I ran MACE-MPA-0 calculations in MACE for 8 crystals of space group R-3m, and the table gives the minimum optical phonon frequency and elastic constant C13 that came out of them.

| crystal | min. optical phonon at Γ (cm⁻¹) | C13 (GPa) |
|---|---|---|
| Nb2V2MoC5 | -53.65 | 247.64 |
| Zr2V3N5 | 89.79 | 190.19 |
| MoSiN2 | -43.39 | 163.81 |
| Ni4Pd | 76.36 | 121.54 |
| CoAg3 | 46.88 | 56.58 |
| Lu4MgZnPd2 | 46.24 | 55.95 |
| Ca2HgB2O6 | -181.59 | 45.69 |
| BaSnTe2 | 25.36 | 25.05 |

In this table I see no clear relation between the minimum optical phonon frequency and the elastic constant C13. I find the highest minimum optical phonon frequency for Zr2V3N5, 89.79 cm⁻¹, and the lowest for Ca2HgB2O6, -181.59 cm⁻¹.

Where you see a negative phonon frequency in the table, read it as an imaginary frequency. It shows that the structure is not stable in this form.